Here I have collected electron affinity and ionisation energy for 8 films with (11-20) faces. All values were calculated with HSE06@PBE, using GPAW. Before these calculations, all structures were relaxed with PBEsol.

\begin{tabular}{lrrrr}
\hline
crystal & crystal structure & film & electron affinity (eV) & ionisation energy (eV) \\
\hline
AlGa2P3(11-20) & P3m1 & 5.8 Å & 4.881 & 5.935 \\
B2CS(11-20) & R3m & 8.7 Å & 3.710 & 5.158 \\
GaAs(11-20) & wurtzite & 10.0 Å & 3.651 & 5.453 \\
MgZnO2(11-20) & R3m & 8.1 Å & 3.309 & 6.991 \\
CdZnS2(11-20) & P3m1 & 3.9 Å & 3.283 & 7.018 \\
NaAgBrCl(11-20) & R3m & 4.1 Å & 2.853 & 6.838 \\
Na3YCl6(11-20) & R-3 & 10.5 Å & 2.116 & 8.046 \\
Cs2PtC2(11-20) & P-3m1 & 5.6 Å & 0.605 & 1.901 \\
\hline
\end{tabular}

The largest electron affinity in the table belongs to AlGa2P3(11-20) (4.881 eV), the smallest to Cs2PtC2(11-20) (0.605 eV). Knowing the ionisation energy of a crystal here says little about its electron affinity.